Table of volume per atom, lattice parameter c and density: crystals of space group P4/mmm that contain tellurium

Below are volume per atom, lattice parameter c and density for 11 crystals of space group P4/mmm that contain tellurium. The values come from LDA calculations run in SIESTA. Unlike the other columns, the mean atomic mass needs no calculation. The formula fixes it. Compared with measurement, LDA mostly gives slightly smaller volumes and thus slightly higher densities.

| crystal | volume per atom (Å³) | c (Å) | density (g/cm³) | mean atomic mass (u) |
|---|---|---|---|---|
| Li5InTeN2 | 16.00 | 7.9512 | 3.518 | 33.9 |
| Al2TeSe | 20.72 | 6.9988 | 5.219 | 65.1 |
| Hg2TeS | 23.37 | 5.7008 | 9.964 | 140.2 |
| In2TeSe | 25.02 | 7.6059 | 7.237 | 109.1 |
| Ga2TeSe | 21.93 | 7.3566 | 6.551 | 86.5 |
| Sn2TeS | 27.48 | 6.0368 | 5.999 | 99.3 |
| Pb2TeS | 29.40 | 6.1900 | 8.106 | 143.5 |
| Sn4Te2SeS | 28.19 | 6.0884 | 6.193 | 105.1 |
| Sn2TeSe | 28.70 | 6.1251 | 6.421 | 111.0 |
| NaBiTe2 | 30.37 | 6.1509 | 6.659 | 121.8 |
| Li5ScTeN2 | 15.03 | 8.0011 | 2.887 | 26.1 |

Mostly, the volume per atom is larger in crystals whose mean atomic mass is higher. The tendency does not always hold. For Hg2TeS, the mean atomic mass is higher than for Sn4Te2SeS (140.2 u against 105.1 u), and still its volume per atom is smaller (23.37 Å³ against 28.19 Å³). Split the table into the 3 crystals that contain tin and the rest. The mean volume per atom is 28.12 Å³ in the first group and 22.73 Å³ in the second. Only one element changes in the series Al2TeSe 20.72 Å³, Ga2TeSe 21.93 Å³, In2TeSe 25.02 Å³. The volume per atom rises at every step down the group. The volume per atom ranges from 15.03 Å³ for Li5ScTeN2 to 30.37 Å³ for NaBiTe2.